### Computed band gaps across crystals of three elements

For 11 crystals of three elements, we calculated band gaps with GLLB-SC, using GPAW. The results are given in the following table. The crystal structures used here had been relaxed beforehand with PBE. The mean atomic mass listed in the table is not a calculated result. It follows directly from the chemical formula.

| crystal | band gap (eV) | mean atomic mass (u) |
|---|---|---|
| CaClF (P6_3/mmc) | 9.914 | 31.5 |
| Al7InN8 (Pm) | 4.179 | 26.0 |
| TiSiO4 (Cmmm) | 2.948 | 23.3 |
| Y2ZnSe4 (I-42m) | 2.939 | 79.9 |
| ZnPbS2 (R3m) | 2.014 | 84.2 |
| WSnO5 (Pm) | 1.995 | 54.6 |
| Zn2TeSe (P-4m2) | 1.575 | 84.3 |
| WMoO6 (P4/mmm) | 1.498 | 47.0 |
| CuSbSe2 (Pnma) | 1.324 | 85.8 |
| CdHg5Te6 (C2) | 1.048 | 156.7 |
| RuOsAs4 (P2/m) | 0.790 | 98.5 |

Among these crystals, CaClF has the largest band gap (9.914 eV), while RuOsAs4 has the smallest (0.790 eV). There is a general tendency for the mean atomic mass to be lower in crystals whose band gap is larger. An exception is found in ZnPbS2 and WMoO6. The band gap is 2.014 eV for ZnPbS2 and 1.498 eV for WMoO6, so ZnPbS2 has the larger band gap, while its mean atomic mass, 84.2 u, is higher than that of WMoO6, 47.0 u. A further exception appears for CaClF and TiSiO4. Here CaClF has a larger band gap, 9.914 eV compared with 2.948 eV, but a mean atomic mass that is higher, 31.5 u compared with 23.3 u. TiSiO4 and Y2ZnSe4 have nearly the same band gap (2.948 eV and 2.939 eV), but their mean atomic mass differs clearly: 23.3 u against 79.9 u.